Crystals of space group I422: computed transverse speed of sound, Young's modulus and lattice parameter a

Listed are 6 crystals of space group I422 with their transverse speed of sound, Young's modulus and lattice parameter a, all calculated with SevenNet-0 as implemented in SevenNet.

```
crystal,transverse speed of sound (km/s),Young's modulus (GPa),a (Å)
SrCaCo8Sn4,1.633,55,7.83
SrCaPd8Sn4,1.423,49,8.21
Al4CuIr,1.291,32,5.95
MnRuSn4,1.260,38,6.53
CaPbB4C4,2.831,104,5.35
CoHgPb4,0.715,17,7.53
```

Among these crystals, the largest lattice parameter a belongs to SrCaPd8Sn4 and the smallest lattice parameter a to CaPbB4C4. The lattice parameter a and the transverse speed of sound show no clear relation in this table. Averaged over the 3 crystals that contain tin, the lattice parameter a is 7.52 Å, compared with 6.28 Å for the rest.